For 6 crystals that contain niobium, the entropy at 298 K, Poisson's ratio and Grüneisen parameter were calculated with PBEsol in VASP 6.6.1 and are given below.

| crystal | entropy at 298 K (J/(K·mol of atoms)) | Poisson's ratio | Grüneisen parameter at 300 K |
|---|---|---|---|
| NbAlCu2 (Heusler) | 33.84 | 0.38 | 1.86 |
| NbMo (Cmmm) | 29.23 | 0.34 | 1.63 |
| NbNiRuSi2 (I-4m2) | 26.35 | 0.32 | 1.88 |
| Nb7Au (Im-3m) | 34.18 | 0.33 | 1.87 |
| NbGaFe2 (Heusler) | 25.54 | 0.28 | 1.71 |
| LiNbO3 (R-3) | 18.51 | 0.30 | 1.70 |

Crystals with a higher Poisson's ratio tend to have a higher entropy at 298 K as well. The trend does not hold for NbAlCu2 compared with Nb7Au. With a Poisson's ratio of 0.38 against 0.33, NbAlCu2 still has the lower entropy at 298 K, 33.84 J/(K·mol of atoms) against 34.18 J/(K·mol of atoms). NbAlCu2 has the highest Poisson's ratio in the table (0.38), and NbGaFe2 has the lowest Poisson's ratio (0.28).